## Table of transverse speed of sound and band gap for a set of crystals that contain fluorine

The following table gives calculated values for 10 crystals that contain fluorine. The transverse speed of sound and band gap were computed with PBEsol, and all runs were performed with VASP.

| crystal | structure | transverse speed of sound (km/s) | band gap (eV) |
|---|---|---|---|
| HfMoN2F2 | P-4m2 | 3.05 | 0.000 |
| NbSeF2 | P4/mmm | 3.15 | 0.000 |
| Rb4I3F | Pm-3m | 1.32 | 3.515 |
| CsNaF2 | P4/mmm | 1.93 | 3.948 |
| K2BrF | P4/mmm | 2.03 | 4.570 |
| CsF | zinc blende | 0.77 | 4.736 |
| Rb4BrF3 | Pm-3m | 1.74 | 4.766 |
| Na4HF3 | Pm-3m | 3.41 | 5.151 |
| MgF2 | Pbcn | 3.92 | 7.061 |
| LiBF4 | P-43m | 2.52 | 8.494 |

A comparison of transverse speed of sound and band gap across the table reveals no clear trend.

The band gaps reported here, calculated with PBEsol, are usually smaller than measured values.